Here you will find 6 crystals that contain tellurium together with their longitudinal speed of sound and elastic constant C12. Every value comes from a PET-MAD-S 1.6 calculation run in UPET.

| crystal | structure | longitudinal speed of sound (km/s) | C12 (GPa) |
|---|---|---|---|
| NaBiTeSe | R3m | 3.1 | 20 |
| Zn4TeO7 | F-43m | 5.9 | 130 |
| LiAl2AgTe4 | I-4 | 3.5 | 29 |
| Cd2Hg6Te6SeS | R3m | 2.8 | 33 |
| ZrRuTe | half-Heusler | 5.0 | 100 |
| HgTe | P3_121 | 1.7 | 4 |

As a rule of thumb for this set, the higher the longitudinal speed of sound, the higher the elastic constant C12, with some exceptions. The trend does not hold for NaBiTeSe and Cd2Hg6Te6SeS. NaBiTeSe has a higher longitudinal speed of sound than Cd2Hg6Te6SeS (3.1 km/s and 2.8 km/s). Its elastic constant C12 of 20 GPa is still lower than the 33 GPa of Cd2Hg6Te6SeS. Among the crystals in the table, Zn4TeO7 has the highest longitudinal speed of sound at 5.9 km/s, and HgTe has the lowest at 1.7 km/s. Calculations of this kind do not show whether all of these crystals can actually be made, and some of them exist only on paper.